Calculations with GFN1-xTB in tblite 0.8.0 supply the change in volume per atom, maximum gap near the Fermi level and distance to the site's neighbours of 7 point defects in crystals that contain germanium, and the table collects the results.

\begin{tabular}{lrrrrr}
\hline
crystal & crystal structure & defect & change in volume (\%) & max. gap near the Fermi level (eV) & mean distance to neighbours (Å) \\
\hline
Si3Ge4 & R3m & Sn-doped, cell of 42 atoms & 0.5 & 0.25 & 2.6447 \\
Ge & P4\_32\_12 & Al-doped, cell of 24 atoms & 1.0 & 0.25 & 2.5947 \\
Si3Ge5 & P3m1 & As-doped, cell of 72 atoms & -0.3 & 0.24 & 2.5365 \\
Si3Ge & R3m & P-doped, +4.5\% biaxial strain in the (0001) plane, cell of 28 atoms & -1.0 & 0.27 & 2.5044 \\
SiGe & Pmm2 & As-doped, cell of 32 atoms & -0.9 & 0.36 & 2.4762 \\
Si3Ge2 & C2/m & P-doped, cell of 30 atoms & -1.0 & 0.41 & 2.4204 \\
Si7Ge3 & R3m & P-doped, cell of 30 atoms & -1.5 & 0.38 & 2.4073 \\
\hline
\end{tabular}

Of all the crystals in the table, Al-doped Ge has the largest change in volume per atom, at 1.0 %, whereas P-doped Si7Ge3 has the smallest change in volume per atom, at -1.5 %. If we order the crystals by distance to the site's neighbours, we see that those with a larger distance to the site's neighbours mostly also have a larger change in volume per atom, though not in every case. Compare Sn-doped Si3Ge4 with Al-doped Ge: Sn-doped Si3Ge4 has the larger distance to the site's neighbours, 2.6447 Å against 2.5947 Å, while its change in volume per atom of 0.5 % is smaller than the 1.0 % of Al-doped Ge.